What follows is a table of 7 crystals that contain platinum. The densities of states near the Fermi level in it were calculated at the r2SCAN level with GPAW. Before these calculations, the structures had been relaxed with a different method, r2SCAN+D3(BJ). Keep in mind that the mean atomic mass comes from the formula, not from the calculations.

| crystal | structure | mean atomic mass (u) | DOS within 0.2 eV of the Fermi level (states/eV per atom) |
|---|---|---|---|
| TaPtSe4 | P-3m1 | 115 | 0.36 |
| PtTeS | P3m1 | 118 | 0.23 |
| HfPtTeSe3 | Pm | 123 | 0.10 |
| Pt2SnSe6 | P-3m1 | 109 | 0.08 |
| Pt3TeSe4S | Cm | 118 | 0.13 |
| Pt2TeSeS2 | P3m1 | 110 | 0.58 |
| PdPtTeS | R3m | 115 | 0.53 |

The highest density of states near the Fermi level in the table belongs to Pt2TeSeS2 (0.58 states/eV per atom). The lowest belongs to Pt2SnSe6 (0.08 states/eV per atom). There is no clear trend linking mean atomic mass and density of states near the Fermi level among the entries here. Splitting the table helps here: 4 crystals contain sulfur, with a mean density of states near the Fermi level of 0.37 states/eV per atom, while the others average 0.18 states/eV per atom.